This table covers 14 films with (110) faces. The columns give electron affinity and band gap, calculated with PBE0@PBE in GPAW 26.7.0. Before these calculations, the structures had been relaxed with PBEsol.

| crystal | crystal structure | film | electron affinity (eV) | band gap (eV) |
|---|---|---|---|---|
| InAlN2(110) | I-42d | 10.0 Å | 3.74 | 2.8 |
| HfSiO4(110) | I4_1/amd | 7.0 Å | 2.67 | 6.9 |
| C(110) | diamond | 6.3 Å, H-capped | 0.57 | 3.7 |
| GaP(110) | zinc blende | 5.8 Å | 4.51 | 1.7 |
| InP(110) | zinc blende | 18.7 Å | 3.67 | 2.2 |
| SiGe(110) | zinc blende | 7.9 Å, H-capped | 2.76 | 2.5 |
| In2AsP(110) | – | 9 Å, P at the surface | 3.69 | 2.1 |
| BaS(110) | rock salt | 13.7 Å | 1.35 | 3.5 |
| SiC(110) | zinc blende | 4.6 Å, H-capped | 1.86 | 4.4 |
| InAs(110) | – | 11 Å, As at the surface | 3.78 | 1.8 |
| BaZnF4(110) | Cmc2_1 | 12.1 Å | 0.78 | 7.8 |
| Cs2PtBr6(110) | Fm-3m | 3.8 Å | 3.83 | 3.7 |
| MgZnO2(110) | – | 8 Å, Zn at the surface | 2.54 | 3.8 |
| CdS(110) | zinc blende | 8.3 Å | 3.69 | 3.3 |

Sorted by band gap, the crystals show a mostly falling electron affinity. A crystal with a larger band gap usually has a smaller electron affinity. Compare Cs2PtBr6(110) and InP(110). For Cs2PtBr6(110), the band gap is 3.7 eV, for InP(110) it is 2.2 eV. So the band gap of Cs2PtBr6(110) is larger. But the electron affinity of Cs2PtBr6(110), 3.83 eV, is larger than that of InP(110), 3.67 eV. The band gap is largest for BaZnF4(110) (7.8 eV) and smallest for GaP(110) (1.7 eV).